Calculations with PET-MAD-S 1.6+D3(BJ) in UPET supply the defect formation energy, outward shift of the neighbours and maximum shift of a host atom of 11 point defects in crystals that contain titanium, which the following table sets side by side.

```
crystal     crystal structure                                                                            defect  defect formation energy (eV)  mean outward shift of neighbours (Å)  max. shift of a host atom (Å)
Mg2ZrTiS6                  R3                                               Mg-on-Zr antisite, cell of 40 atoms                         3.644                                   0.0                           0.15
Hf4TiSe10               P-3m1                                        Se vacancy (site 1 of 5), cell of 44 atoms                         3.790                                   0.3                           0.29
TiSn2Se6                P-3m1                                               Sn-on-Ti antisite, cell of 36 atoms                         2.493                                   0.1                           0.10
Ti2Pt2SiGe                R3m                                                      Si vacancy, cell of 23 atoms                         3.770                                   0.1                           0.06
TiSiC2                 P6_3mc                        Si-on-C antisite (next to 3 Si and 1 Ti), cell of 32 atoms                         2.008                                   0.3                           0.77
Zr2TiSe4S2               P3m1                                        Se vacancy (site 2 of 4), cell of 35 atoms                         3.297                                   0.1                           0.13
TiSn2Se3S3               P3m1                                  Se-on-S antisite (site 2 of 3), cell of 36 atoms                         0.264                                   0.0                           0.03
ZrTiPb2O6                P4mm                                                      Pb vacancy, cell of 29 atoms                         4.681                                   0.3                           0.73
TiZn                CsCl type                                                      Ti vacancy, cell of 31 atoms                         1.354                                  -0.2                           0.21
TiS3                   P2_1/m  S vacancy (site 3 of 3), −1% biaxial strain in the (001) plane, cell of 31 atoms                        -1.216                                  -0.9                           0.93
HfTiO4                  I-4m2      Hf-on-Ti antisite, −1.6% biaxial strain in the (001) plane, cell of 30 atoms                        -1.177                                   0.1                           0.19
```

We find no obvious pattern linking the outward shift of the neighbours to the maximum shift of a host atom across the table. The 4 crystals that contain selenium have a mean maximum shift of a host atom of 0.14 Å, while the others average 0.43 Å. The defects carry no charge. Their energies treat atoms as exchanged with the pure elements.